For 6 crystals of the Cu3Au type I have put together the density of states near the Fermi level and maximum atomic spin moment below. None of these numbers are measured. They come from PBE calculations run in SIESTA. For the crystal structures, a relaxation with another method, PBEsol, was done first.

| crystal | DOS within 0.2 eV of the Fermi level (states/eV per atom) | max. spin moment of an atom (μB) |
|---|---|---|
| GaFe3 | 0.43 | 2.36 |
| FePd3 | 0.76 | 3.37 |
| FePt3 | 1.03 | 3.24 |
| VPt3 | 1.07 | 1.44 |
| Mn3Ge | 1.11 | 1.78 |
| TiCo3 | 1.27 | 0.90 |

The density of states near the Fermi level and the maximum atomic spin moment mostly move in opposite directions here, with a higher density of states near the Fermi level usually meaning a smaller maximum atomic spin moment. The tendency does not hold for FePd3 and GaFe3. Although FePd3 has a higher density of states near the Fermi level (0.76 states/eV per atom against 0.43 states/eV per atom), its maximum atomic spin moment (3.37 μB) is larger than that of GaFe3 (2.36 μB). The 3 crystals that contain iron have a mean maximum atomic spin moment of 2.99 μB, the others one of 1.37 μB. The maximum atomic spin moment is largest for FePd3 (3.37 μB) and smallest for TiCo3 (0.90 μB).